VASP 6.6.1 calculations with HSE06 supplied the band gaps of the 7 crystals that contain indium tabulated below. The crystal structures had been relaxed with r2SCAN before these calculations. The mean atomic mass is not a calculated result. It follows from the chemical formula.

| crystal | structure | mean atomic mass (u) | band gap (eV) |
|---|---|---|---|
| Al2GaInSb4 | R3m | 91 | 0.8 |
| In4Sb3As | Amm2 | 112 | 0.0 |
| Zn2InCuS4 | I-42m | 55 | 2.1 |
| In3As2P | C222_1 | 88 | 0.7 |
| Al2InAsP2 | Cm | 51 | 2.2 |
| GaIn5Sb6 | P3m1 | 115 | 0.0 |
| AlIn4As4P | Cm | 82 | 1.0 |

In most cases, a crystal whose mean atomic mass is higher has a smaller band gap. Compared with In3As2P, Al2GaInSb4 has a higher mean atomic mass, 91 u against 88 u. Even so, its band gap of 0.8 eV is larger than that of In3As2P, 0.7 eV. Among the 3 crystals that contain antimony, the band gap averages 0.3 eV. The remaining crystals average 1.5 eV.